**Point defects in crystals that contain molybdenum compared by maximum gap near the Fermi level and distance to the site's neighbours**

The table below lists 9 point defects in crystals that contain molybdenum with their maximum gap near the Fermi level and distance to the site's neighbours, all calculated with r2SCAN+D3(BJ) in VASP 6.6.1.

```
crystal     crystal structure                      defect  max. gap near the Fermi level (eV)  mean distance to neighbours (Å)
WMo3S8                   Imm2  Bi-doped, cell of 24 atoms                               0.211                            2.611
Mo2Se3S                 P-3m1  Nb-doped, cell of 36 atoms                               0.267                            2.506
WMoTe2SeS                  Cm  Sn-doped, cell of 24 atoms                               0.326                            2.789
MoSeS                   P-3m1                    8.33% Sb                               0.361                            2.771
W2Mo2Se3S5               P3m1  As-doped, cell of 36 atoms                               0.415                            2.519
WMoSeS3                    Cm  Re-doped, cell of 24 atoms                               0.486                            2.414
MoS2                 P6_3/mmc  Nb-doped, cell of 24 atoms                               0.486                            2.432
W3MoS8                   Pmm2                     12.5% P                               0.550                            2.408
MoTeSe                    R3m   P-doped, cell of 48 atoms                               0.727                            2.411
```

For the distance to the site's neighbours, the range runs from 2.408 Å for W3MoS8 with 12.5% P up to 2.789 Å for Sn-doped WMoTe2SeS. Broadly speaking, the crystals whose distance to the site's neighbours is larger are the ones whose maximum gap near the Fermi level is smaller. One exception is Sn-doped WMoTe2SeS compared with Bi-doped WMo3S8: Sn-doped WMoTe2SeS has the larger distance to the site's neighbours of the two (2.789 Å against 2.611 Å), yet its maximum gap near the Fermi level is larger (0.326 eV against 0.211 eV).